**Table of maximum gap near the Fermi level, substitution energy and maximum atomic spin moment for antimony-doped crystals**

Listed here are 9 antimony-doped crystals, each with its maximum gap near the Fermi level, substitution energy and maximum atomic spin moment as calculated in VASP at the PBE level.

| crystal | crystal structure | defect | max. gap near the Fermi level (eV) | substitution energy (eV) | max. spin moment of an atom (μB) |
|---|---|---|---|---|---|
| PtSn2Se2S4 | – | Sb-doped, sheet, cell of 27 atoms | 1.032 | 1.25 | 0.1 |
| GaS | – | Sb-doped, sheet, cell of 36 atoms | 1.608 | 2.56 | 0.2 |
| Si3Ge3N8 | P31c | Sb-doped, cell of 28 atoms | 1.324 | 6.08 | 0.2 |
| GeSe | – | Sb-doped, sheet, cell of 32 atoms | 1.258 | 1.77 | 0.2 |
| Cd2SeS | P3m1 | Sb-doped, cell of 36 atoms | 0.222 | 2.31 | 0.2 |
| FeS2 | Pnnm | Sb-doped, cell of 24 atoms | 0.286 | 1.69 | 0.2 |
| MgF2 | rutile | Sb-doped, +1.5% biaxial strain in the (001) plane, cell of 24 atoms | 3.370 | 7.22 | 0.4 |
| CaMgF4 | Cmmm | Sb-doped, cell of 24 atoms | 2.669 | 5.73 | 0.4 |
| CrAgSeS | R3m | Sb-doped, cell of 28 atoms | 0.316 | 1.55 | 2.9 |

- The substitution energy and the maximum gap near the Fermi level broadly move together here, with a higher substitution energy typically paired with a larger maximum gap near the Fermi level.
- The tendency does not hold for Sb-doped Cd2SeS and Sb-doped PtSn2Se2S4. Although the substitution energy of Sb-doped Cd2SeS is higher (2.31 eV against 1.25 eV), its maximum gap near the Fermi level is smaller than that of Sb-doped PtSn2Se2S4 (0.222 eV against 1.032 eV).
- For the 5 crystals that contain sulfur, the substitution energy averages 1.87 eV, whereas the other crystals come to 5.20 eV on average.
- Of all the crystals in the table, Sb-doped MgF2 has the highest substitution energy at 7.22 eV, while Sb-doped PtSn2Se2S4 has the lowest at 1.25 eV.

These energies describe neutral defects, where atoms are exchanged with the pure elements.